# Gallium-doped crystals: substitution energy and density of states near the Fermi level

For 12 gallium-doped crystals I ran PBEsol calculations in GPAW 26.7.0. The table gives the resulting substitution energy and density of states near the Fermi level.

```
crystal	crystal structure	defect	substitution energy (eV)	DOS within 0.4 eV of the Fermi level (states/eV per atom)
AlCo	R-3m	Ga-doped, cell of 32 atoms	0.4	0.882
SrPd2Ge2	I4/mmm	Ga-doped, cell of 25 atoms	0.0	0.541
CdSnAs2	R-3m	Ga-doped, cell of 28 atoms	0.2	0.513
AlMoGe	P3_212	Ga-doped, cell of 27 atoms	0.3	0.470
TiAlCu6	Pmm2	Ga-doped, cell of 32 atoms	0.4	0.469
AlFeCo2	Heusler	Ga-doped, cell of 32 atoms	-0.3	0.440
AlMo3	Pm-3n	Ga-doped, cell of 32 atoms	0.1	0.435
AlNiCu	I4mm	Ga-doped, cell of 27 atoms	0.4	0.433
AlNi	CsCl type	Ga-doped, cell of 32 atoms	0.5	0.430
LiAl	I4_1/amd	Ga-doped, −0.75% biaxial strain in the (001) plane, cell of 32 atoms	0.7	0.201
W3Si5Ge	Cm	Ga-doped, cell of 27 atoms	0.6	0.183
Si3Ge2C	P3m1	Ga-doped, cell of 24 atoms	0.5	0.169
```

The density of states near the Fermi level and the substitution energy tend to move in opposite directions here. Ga-doped AlCo and Ga-doped AlFeCo2 go against this. Ga-doped AlCo has the higher density of states near the Fermi level (0.882 states/eV per atom against 0.440 states/eV per atom), yet its substitution energy is higher: 0.4 eV against −0.3 eV. Ga-doped AlFeCo2 and Ga-doped AlNiCu have nearly the same density of states near the Fermi level, 0.440 states/eV per atom and 0.433 states/eV per atom, but clearly different substitution energies: −0.3 eV and 0.4 eV. Defect energies are for neutral defects, with atoms exchanged with the pure elements.